The band gaps given below for 9 crystals of space group P-43m were obtained from TPSS calculations performed with VASP. All calculations used structures that had been relaxed beforehand with r2SCAN. Unlike the other columns, the mean atomic mass is obtained from the formula alone and not from the calculations.

| crystal | mean atomic mass (u) | band gap (eV) |
|---|---|---|
| V4Fe4BiSb3 | 83.45 | 0.403 |
| Si5Ge3 | 44.79 | 0.526 |
| Mg7CdSi4 | 32.91 | 0.000 |
| Si7Ge | 33.65 | 0.464 |
| Ge7C | 65.05 | 0.000 |
| V4Fe4Bi3Sb | 97.99 | 0.423 |
| CdHg3Te4 | 153.07 | 0.000 |
| Si3Ge5 | 55.93 | 0.442 |
| Cd3HgTe4 | 131.03 | 0.450 |

The data do not reveal any clear connection between the band gap and the mean atomic mass. With a band gap of 0.442 eV for Si3Ge5 and 0.450 eV for Cd3HgTe4, the two crystals are almost equal in this respect, but the mean atomic mass is 55.93 u for Si3Ge5 and 131.03 u for Cd3HgTe4. Taking the 3 entries that contain cadmium separately, we obtain a mean band gap of 0.150 eV, against 0.376 eV for the rest of the table.